This table collects calculated elastic constant C13 and bulk modulus for 11 crystals that contain oxygen. The method throughout is PBEsol, and the program is Quantum ESPRESSO.

```
crystal,structure,C13 (GPa),bulk modulus (GPa)
WO2,rutile,173.63,315.68
ZrGeO4,I4_1/a,137.23,223.86
Ti2N2O,I4/mmm,137.59,180.14
Sr2ScVO6,I4/m,108.90,163.08
Mg2ZnCdO4,P4/mmm,113.37,160.03
Al2CO,I-42d,120.87,159.34
LiNbO3,P6_3,73.69,141.71
CaCuO2,P4/mmm,34.29,136.21
LiRhO2,R-3m,75.62,130.54
Na2InH4ClO4,P4/nmm,25.34,30.49
Cs3NbO8,I-42m,15.66,30.11
```

The highest bulk modulus in the table belongs to WO2 (315.68 GPa). The lowest bulk modulus belongs to Cs3NbO8 (30.11 GPa). Broadly, the elastic constant C13 follows the bulk modulus: a higher bulk modulus mostly goes with a higher elastic constant C13. Sr2ScVO6 and Al2CO show an exception. The bulk modulus is higher for Sr2ScVO6 (163.08 GPa, against 159.34 GPa for Al2CO), yet the elastic constant C13 of Sr2ScVO6 is lower: 108.90 GPa against 120.87 GPa. Whether all of these crystals can be prepared is not something these calculations can answer. Some are known only from calculations.